## Table of band gap and effective electron mass for crystals that contain lead

Below are the calculated band gap and effective electron mass of 9 crystals that contain lead. All values come from PBE calculations in CP2K 2026.2.

```
crystal         structure  band gap (eV)  electron mass (mₑ)
PbSb2O6              R-3m          2.101                2.67
MgMoPb2O6            I4/m          1.453                1.01
NbGaPb2O6          P4/mmm          1.277                0.42
PbGeO3                R32          0.917                0.60
SiPbC2                R3m          0.683                0.28
Cu2PbO2              C2/c          0.620                0.42
MgSn2Pb2Te2Se3         Cm          0.403                0.23
Pb2SbBr              P3m1          0.379                0.36
MgPb4Te2Se3           R3m          0.340                0.20
```

PbSb2O6 shows the largest effective electron mass in the table, 2.67 mₑ, while MgPb4Te2Se3 shows the smallest, 0.20 mₑ. The effective electron mass and the band gap tend to rise together: a larger effective electron mass usually comes with a larger band gap.

PbGeO3 does not follow this tendency: its effective electron mass is larger than that of NbGaPb2O6 (0.60 mₑ compared with 0.42 mₑ), yet its band gap is smaller (0.917 eV compared with 1.277 eV). Averaged over the 5 crystals that contain oxygen, the effective electron mass is 1.02 mₑ, compared with 0.27 mₑ for the rest.